### Calculated minimum direct gaps of crystals that contain cadmium

For 12 crystals that contain cadmium, minimum direct gaps were calculated with GPAW at the PBE+D3(BJ) level, and the results are collected below. All structures come from an earlier relaxation with PBE. Mean atomic masses were taken from the formulas, not from the calculations.

| crystal | structure | minimum direct gap (eV) | mean atomic mass (u) |
|---|---|---|---|
| Zn2CdHgTe4 | P-42m | 0.346 | 119.27 |
| CdSb2 | Pna2_1 | 0.556 | 118.64 |
| CdSnO3 | Pnma | 0.583 | 55.82 |
| ZnCdTe2 | P3m1 | 0.620 | 108.25 |
| CdTe | wurtzite | 0.639 | 120.00 |
| MgCdTeS | R3m | 0.692 | 74.09 |
| Cd4SeS3 | Cm | 0.874 | 78.10 |
| Mg2Cd2TeSe3 | P3m1 | 0.929 | 79.74 |
| CdS | zinc blende | 1.019 | 72.23 |
| ZnCdSn2O6 | Cm | 1.082 | 51.12 |
| CdP2 | Pna2_1 | 1.671 | 58.12 |
| Ca3CdF8 | Cmmm | 5.107 | 32.05 |

Among these crystals, Ca3CdF8 has the largest minimum direct gap (5.107 eV) and Zn2CdHgTe4 the smallest (0.346 eV). With some exceptions, the crystals whose minimum direct gap is larger show a lower mean atomic mass. For Mg2Cd2TeSe3 and CdSnO3, things go the other way: Mg2Cd2TeSe3 leads in minimum direct gap with 0.929 eV against 0.583 eV, but its mean atomic mass is higher, at 79.74 u compared with 55.82 u.